Table contents: mean nearest-neighbour distance and density of 15 crystals of space group P-6m2, from LDA calculations performed with the unnamed plane-wave code.

| crystal | mean nearest-neighbour distance (Å) | density (g/cm³) |
|---|---|---|
| Al3In | 2.841 | 4.44 |
| In2IN | 2.544 | 5.81 |
| Pd2Pt2SiGe | 2.528 | 13.78 |
| WMoSe4 | 2.506 | 8.47 |
| La2ZnGaNi8 | 2.466 | 8.81 |
| ZrWS4 | 2.463 | 5.91 |
| ZrMoS4 | 2.462 | 4.64 |
| Mn3Cr3Ir2 | 2.459 | 12.87 |
| ZrReS4 | 2.453 | 5.97 |
| ZrVS4 | 2.437 | 4.09 |
| TaReW2S8 | 2.396 | 7.92 |
| Ga2IN | 2.371 | 5.65 |
| Fe2SeS | 2.287 | 7.48 |
| WMo2C3 | 2.172 | 11.34 |
| AlB5As6 | 2.013 | 3.88 |

Within this table, density does not follow mean nearest-neighbour distance in any evident way. For Mn3Cr3Ir2 and ZrReS4, mean nearest-neighbour distance agrees closely (2.459 Å against 2.453 Å), but density does not (12.87 g/cm³ against 5.97 g/cm³). The mean nearest-neighbour distance ranges from 2.013 Å for AlB5As6 to 2.841 Å for Al3In.

It is not established by these calculations that all listed crystals can be synthesised, and some of them exist only as models.